## Crystals of space group P4_2/mmc: effective electron mass and band gap

For this exercise, 6 crystals of space group P4_2/mmc were calculated with PBE in VASP, and the table gives their effective electron mass and band gap.

| crystal | electron mass (mₑ) | band gap (eV) |
|---|---|---|
| PtS | 1.020 | 0.36 |
| BaSrHfTiO6 | 0.675 | 2.32 |
| CsRbHgPdI6 | 0.491 | 0.96 |
| RbKSeBr6 | 0.412 | 1.71 |
| BaCaLuAsO6 | 0.381 | 3.09 |
| SrTiSnPbO6 | 0.368 | 2.47 |

If we order the crystals by band gap, the effective electron mass mostly falls along the list. Not every pair follows this. Although BaSrHfTiO6 has a larger band gap than CsRbHgPdI6 (2.32 eV against 0.96 eV), its effective electron mass is larger (0.675 mₑ against 0.491 mₑ). Calculated band gaps from PBE are generally smaller than measured band gaps.